The work function, density of states near the Fermi level and surface energy of films with (10-10) faces that contain arsenic, calculated

For 6 films with (10-10) faces that contain arsenic, the table shows work function, density of states near the Fermi level and surface energy. These are results of PBE calculations run in VASP 6.6.1.

```
crystal	crystal structure	film	work function (eV)	DOS within 0.2 eV of the Fermi level (states/eV per atom)	surface energy (J/m²)
SrCu4As2(10-10)	R-3m	6.1 Å	3.746	0.365	0.83
NiAs(10-10)	NiAs type	12.7 Å	4.860	0.635	0.78
CoNiAs2(10-10)	P-3m1	9.4 Å	4.837	0.651	0.88
CoAuAs2(10-10)	P-3m1	10.0 Å	4.698	0.654	0.52
NbMnAs2(10-10)	P-3m1	9.3 Å	4.735	0.750	1.03
VMoAs2(10-10)	P-3m1	5.7 Å	4.676	0.890	1.12
```

At the top of the range in work function stands NiAs(10-10), with 4.860 eV. At the bottom stands SrCu4As2(10-10), with 3.746 eV. In this set, the surface energy does not follow the work function in any clear way. CoAuAs2(10-10) (4.698 eV) and VMoAs2(10-10) (4.676 eV) are close in work function, yet their surface energy values, 0.52 J/m² and 1.12 J/m², differ clearly.